### Crystals of space group P-43m: computed band gap and density

Calculated values of the band gap and density are reported for 8 crystals of space group P-43m. All calculations were performed with VASP 6.6.1 at the TPSS level.

\begin{tabular}{lrr}
\hline
crystal & band gap (eV) & density (g/cm³) \\
\hline
Al3BN4 & 3.35 & 3.29 \\
Li3NbS4 & 2.90 & 1.74 \\
AlB3P4 & 1.05 & 2.73 \\
GaB3As4 & 0.49 & 5.19 \\
Si7Ge & 0.44 & 2.71 \\
AlB3Sb4 & 0.00 & 5.36 \\
Cu3PSe4 & 0.00 & 5.29 \\
Al4Sb3N & 0.00 & 4.35 \\
\hline
\end{tabular}

The upper end of the density range is occupied by AlB3Sb4 (5.36 g/cm³) and the lower end by Li3NbS4 (1.74 g/cm³). A broad inverse correlation between density and band gap is observed, with a higher density mostly going together with a smaller band gap. An exception is provided by Al3BN4 and Si7Ge: Al3BN4 has the higher density (3.29 g/cm³ against 2.71 g/cm³), yet its band gap is larger (3.35 eV against 0.44 eV).